### On the maximum zone-centre phonon frequency without LO shift, volume per atom, minimum optical phonon frequency and density of crystals of space group Pmmm

This section turns to 9 crystals of space group Pmmm, whose maximum zone-centre phonon frequency without LO shift, volume per atom, minimum optical phonon frequency and density were computed with r2SCAN as implemented in the unnamed plane-wave code and are listed in the table that follows.

```
crystal     max. phonon at Γ, no LO shift (cm⁻¹)  volume per atom (Å³)  min. optical phonon at Γ (cm⁻¹)  density (g/cm³)
MgAl3B8                                    975.0                  8.59                              222             3.09
NiCuPd4Sn2                                 216.2                 15.11                               84            10.79
ZrHfGe2O8                                  888.8                 11.17                               51             6.73
TiNbCu2                                    270.9                 14.38                              128             7.74
TiTaCu2                                    274.9                 14.39                              116            10.27
SiGeO4                                     928.9                  8.55                              169             5.33
ZrHfSn2O8                                  793.7                 12.43                               68             7.07
Ta2SiGe                                    360.2                 16.14                              -95            11.90
TiVSi2                                     443.4                 13.54                               90             4.75
```

In most cases, a crystal whose density is higher than that of another also has the larger volume per atom of the two, though some pairs depart from this pattern. ZrHfGe2O8 runs against this tendency: its density of 6.73 g/cm³ is higher than that of TiVSi2 (4.75 g/cm³), yet its volume per atom, 11.17 Å³, is smaller than the 13.54 Å³ found for TiVSi2. Density is obtained by dividing the mean atomic mass by the volume per atom. When the mass is given in u and the volume in Å³, the quotient multiplied by 1.6605 yields the density in g/cm³. The 3 crystals that contain copper have a mean density of 9.60 g/cm³, while the remaining ones have a mean of 6.48 g/cm³. The highest density in the table is found for Ta2SiGe, namely 11.90 g/cm³, and the lowest for MgAl3B8, namely 3.09 g/cm³.

In the table of phonon frequencies, a negative entry denotes an imaginary frequency, which shows that the structure is not stable in the form considered here. Whether all of these crystals can be prepared is not something these calculations reveal, and several of them exist so far only on paper.